For 11 crystals that contain magnesium, I calculated formation energy and band gap with PBEsol in Quantum ESPRESSO, and the table collects them. Mean atomic mass in the table comes from the formula, not from the calculations.

```json
[
  {"crystal": "Mg2CuAuF6 (Fm-3m)", "mean atomic mass (u)": 42.31, "formation energy (eV/atom)": -2.147, "band gap (eV)": 0.00},
  {"crystal": "Mg2ZnCdO4 (C2)", "mean atomic mass (u)": 36.30, "formation energy (eV/atom)": -1.951, "band gap (eV)": 1.85},
  {"crystal": "MgZnPF (P-6m2)", "mean atomic mass (u)": 34.91, "formation energy (eV/atom)": -1.319, "band gap (eV)": 0.18},
  {"crystal": "Mg3CdHg4O8 (Pm)", "mean atomic mass (u)": 69.73, "formation energy (eV/atom)": -1.189, "band gap (eV)": 0.21},
  {"crystal": "MgSiN2 (R-3m)", "mean atomic mass (u)": 20.10, "formation energy (eV/atom)": -1.095, "band gap (eV)": 4.26},
  {"crystal": "Mg5Te4Se (R3m)", "mean atomic mass (u)": 71.09, "formation energy (eV/atom)": -0.885, "band gap (eV)": 1.93},
  {"crystal": "Mg2Cd4HgSe7 (R3m)", "mean atomic mass (u)": 89.40, "formation energy (eV/atom)": -0.688, "band gap (eV)": 0.28},
  {"crystal": "Na2Mg2SbAs (Pmma)", "mean atomic mass (u)": 48.55, "formation energy (eV/atom)": -0.563, "band gap (eV)": 1.00},
  {"crystal": "MgAg2GeS4 (Aem2)", "mean atomic mass (u)": 55.11, "formation energy (eV/atom)": -0.540, "band gap (eV)": 0.72},
  {"crystal": "MgMn3Te4 (P-4m2)", "mean atomic mass (u)": 87.44, "formation energy (eV/atom)": -0.176, "band gap (eV)": 1.23},
  {"crystal": "MgAl7 (P-6m2)", "mean atomic mass (u)": 26.65, "formation energy (eV/atom)": 0.027, "band gap (eV)": 0.00}
]
```

Of all entries, MgAl7 shows the highest formation energy, 0.027 eV/atom, and Mg2CuAuF6 the lowest, -2.147 eV/atom. No clear trend links mean atomic mass to formation energy in this set.